Calculated volume per atom, density, formation energy and band gap for crystals of space group Amm2 that contain oxygen

We calculated volume per atom, density, formation energy and band gap for 10 crystals of space group Amm2 that contain oxygen with optB88-vdW, running SIESTA 5.4.2. The values follow.

```
crystal      volume per atom (Å³)  density (g/cm³)  formation energy (eV/atom)  band gap (eV)
KNbO3                        13.2             4.53                     -2.8863            1.8
GeSnO3                       14.1             5.65                     -1.4672            0.9
SnPbO3                       14.5             8.56                     -1.6252            0.5
BaSn2PbO6                    14.7             7.66                     -2.0708            0.2
CaMg5GeSnO2                  17.1             3.73                     -1.3561            0.0
BaSrZn2S2O2                  19.0             4.94                     -2.1104            2.3
K4Bi2O5                      22.1             4.47                     -1.5034            0.0
W3Se4O5                      22.6             5.79                     -1.1911            0.0
CaGeSnPb5O2                  25.3             8.52                     -0.6686            0.0
Sr5CaGeSnO2                  25.6             4.56                     -1.8151            0.0
```

Of all entries, Sr5CaGeSnO2 has the largest volume per atom (25.6 Å³) and KNbO3 the smallest (13.2 Å³). Crystals with a larger band gap mostly have a smaller volume per atom. BaSrZn2S2O2 and SnPbO3 go against this tendency. The band gap of BaSrZn2S2O2 is 2.3 eV and that of SnPbO3 is 0.5 eV, but the volume per atom of BaSrZn2S2O2, 19.0 Å³, is larger than that of SnPbO3, 14.5 Å³. The 3 crystals that contain calcium have a mean volume per atom of 22.7 Å³, the others one of 17.2 Å³.